For 8 crystals that contain sulfur, the minimum direct gaps were calculated with PBEsol using GPAW with local orbitals, and the results are collected in the following table. Unlike the other columns, the mean atomic mass is not calculated but follows directly from the formula.

| crystal | structure | minimum direct gap (eV) | mean atomic mass (u) |
|---|---|---|---|
| Zn3CdSO3 | Pm | 0.2 | 48.6 |
| Zn2HgSeS2 | Imm2 | 0.5 | 79.1 |
| Zn3HgSeS3 | P3m1 | 0.8 | 71.5 |
| Zn2CdSeS2 | Imm2 | 1.2 | 64.4 |
| Zn3SeS2 | P3m1 | 1.5 | 56.5 |
| KHS | Pmc2_1 | 2.9 | 24.1 |
| LiGaS2 | Pna2_1 | 2.9 | 35.2 |
| ZnBeS2 | P-4m2 | 3.2 | 34.6 |

On the whole, a larger minimum direct gap goes with a lower mean atomic mass in this table. For Zn3HgSeS3 and Zn3CdSO3 the tendency does not hold. With 0.8 eV, the minimum direct gap of Zn3HgSeS3 is larger than the 0.2 eV of Zn3CdSO3, yet its mean atomic mass, 71.5 u, is higher than 48.6 u. The minimum direct gap spans from 0.2 eV for Zn3CdSO3 up to 3.2 eV for ZnBeS2. The 4 crystals that contain selenium have a mean minimum direct gap of 1.0 eV, the others one of 2.3 eV.